### Computed band gaps of selected crystals of space group R3m that contain tellurium

The following table gives calculated band gaps for 7 crystals of space group R3m that contain tellurium. The calculations used LDA and were carried out with GPAW. Prior to these calculations, all structures had been relaxed using r2SCAN+D3(BJ). The mean atomic mass is determined by the formula and is therefore independent of the method used.

| crystal | mean atomic mass (u) | band gap (eV) |
|---|---|---|
| PdPtTeS | 115 | 0.0 |
| TaTeS | 114 | 0.0 |
| ReTeS | 115 | 0.0 |
| InTe | 121 | 0.1 |
| GaTe | 99 | 0.3 |
| MoTeS | 85 | 0.4 |
| Ga2TeSe | 87 | 0.5 |

Across the table, the band gap mostly falls as the mean atomic mass rises, though not in every case. The tendency does not hold for InTe and TaTeS. Although the mean atomic mass of InTe is higher (121 u compared with 114 u), its band gap, 0.1 eV, is larger than that of TaTeS, 0.0 eV.